### Lattice parameter b, volume per atom and density: crystals of space group Pm

We calculated the lattice parameter b, volume per atom and density of 13 crystals of space group Pm with MS2, using GPAW 26.7.0. The table collects the results.

\begin{tabular}{lrrr}
\hline
crystal & b (Å) & volume per atom (Å³) & density (g/cm³) \\
\hline
ZrNb2PdSi4 & 3.6691 & 16.0 & 6.44 \\
Cd5HgS6 & 4.1626 & 25.5 & 5.19 \\
Ga3In3As5N & 4.0306 & 23.1 & 5.64 \\
Ni2Ir2Si3Ge & 3.4682 & 13.5 & 10.13 \\
Al2GaInAs3P & 4.0425 & 23.5 & 4.37 \\
GaInSbAs & 4.3105 & 28.4 & 5.57 \\
Ni3PtSi4 & 3.4244 & 12.6 & 7.94 \\
CoNi3Si2Ge2 & 3.3455 & 12.3 & 7.34 \\
Ni3IrSi2Ge2 & 3.3934 & 13.1 & 9.05 \\
Ga3InAs2N2 & 3.6697 & 17.9 & 5.81 \\
Zn3Cd2HgS6 & 3.9604 & 22.4 & 5.02 \\
Ni3RuSi2Ge2 & 3.1018 & 12.8 & 7.73 \\
TaNb2PdSi4 & 3.5867 & 15.2 & 8.00 \\
\hline
\end{tabular}

Crystals with a larger lattice parameter b mostly have a larger volume per atom too. Compare Ni3PtSi4 and Ni3IrSi2Ge2. The lattice parameter b of Ni3PtSi4 is larger, 3.4244 Å against 3.3934 Å, but its volume per atom is smaller: 12.6 Å³ against 13.1 Å³. Of the crystals here, 7 contain silicon. The lattice parameter b averages 3.4270 Å among them and 4.0294 Å among the rest.